The formation energy and Young's modulus of crystals of four elements

For this comparison I took 9 crystals of four elements and calculated their formation energy and Young's modulus with SevenNet-l3i5, using SevenNet. The mean atomic mass in the table follows from the formula alone, not from any calculation.

```
crystal,structure,formation energy (eV/atom),mean atomic mass (u),Young's modulus (GPa)
In8NiCuAg2,P422,-0.0472,104.71,29.82
Al8Sb3AsP4,R3m,-0.3795,48.75,76.02
RbLaHf2S6,P4/mmm,-1.6186,77.37,91.26
Fe3Rh3Si2Ge,P-6,-0.4496,67.23,110.57
MgCu2SiO4,P-3m1,-1.3883,30.43,110.86
MgZnSi2O6,P2/m,-2.3041,24.18,122.95
ZnIn2SiO6,R-3,-1.7455,41.91,167.83
Y4ZrHf3O14,R-3m,-3.5214,54.83,230.01
TaAlPb2O6,Amm2,-2.1975,71.83,240.75
```

Crystals with a higher Young's modulus mostly turn out to have a lower formation energy. Fe3Rh3Si2Ge and RbLaHf2S6 break the pattern. With 110.57 GPa, Fe3Rh3Si2Ge has the higher Young's modulus (against 91.26 GPa for RbLaHf2S6), while its formation energy of −0.4496 eV/atom is higher than the −1.6186 eV/atom of RbLaHf2S6. The highest Young's modulus in the table belongs to TaAlPb2O6, at 240.75 GPa, and the lowest to In8NiCuAg2, at 29.82 GPa.